## Table of elastic constant C12, density and longitudinal speed of sound for crystals that contain barium

Each row gives one of 10 crystals that contain barium. The columns hold the elastic constant C12, density and longitudinal speed of sound, as calculated with PBE in the unnamed code.

```
crystal            structure  C12 (GPa)  density (g/cm³)  longitudinal speed of sound (km/s)
BaSrPb2O6             P4/mmm         49              7.6                                 4.8
BaRuO3      cubic perovskite         95              7.2                                 6.0
Ba2TiPbO6               P4mm         70              7.0                                 5.2
BaSrHfTiO6             F-43m         92              6.7                                 6.6
Ba3V2O7               I4/mmm         85              6.2                                 5.6
Ba2SrZr3O9            P4/mmm         78              5.8                                 6.8
KBa3Ru2O9           P6_3/mmc         47              5.2                                 4.0
BaF2                fluorite         37              4.8                                 4.2
KBa4P3O               I4/mcm         13              4.3                                 3.6
BaS                rock salt         18              4.2                                 4.2
```

The highest longitudinal speed of sound here is 6.8 km/s, for Ba2SrZr3O9. The lowest is 3.6 km/s, for KBa4P3O. Sorting by longitudinal speed of sound roughly sorts by elastic constant C12 in the same direction. The match is not exact. Compare Ba2SrZr3O9 with BaRuO3. The longitudinal speed of sound of Ba2SrZr3O9 is higher, at 6.8 km/s versus 6.0 km/s. Its elastic constant C12, at 78 GPa versus 95 GPa, is lower all the same. The 3 crystals that contain strontium have a mean longitudinal speed of sound of 6.1 km/s. The others have a mean of 4.7 km/s.